Point defects in crystals that contain oxygen: computed maximum gap near the Fermi level, distance to the site's neighbours and change in volume per atom

This entry collects maximum gap near the Fermi level, distance to the site's neighbours and change in volume per atom of 9 point defects in crystals that contain oxygen, each obtained with LDA in VASP 6.6.1.

```
crystal,crystal structure,defect,max. gap near the Fermi level (eV),mean distance to neighbours (Å),change in volume (%)
BaTiO3,Amm2,"16.7% Ni, +1% biaxial strain in the (001) plane",0.96,1.95,-1.42
SiGeO4,I4_1md,"Sn-doped, cell of 36 atoms",3.13,1.98,2.71
LiAsO3,R-3,"Bi-doped, cell of 40 atoms",2.70,2.08,3.81
AlInO3,R32,12.5% Sn,2.36,2.12,0.88
BaSnO3,cubic perovskite,"F-doped, cell of 40 atoms",0.81,2.16,2.11
TiO2,Cmmm,"Bi-doped, +3% biaxial strain in the (110) plane, cell of 24 atoms",0.48,2.18,2.36
Ba2CaMoO6,I4/m,16.7% F,2.38,2.21,2.17
CsAlO2,Fd-3m,"Cl-doped, cell of 32 atoms",4.20,2.31,4.69
KLaTi2O6,P4/mmm,"Sr-doped, cell of 40 atoms",2.03,2.76,0.28
```

In this set, changes in volume per atom and distances to the site's neighbours vary without any clear connection.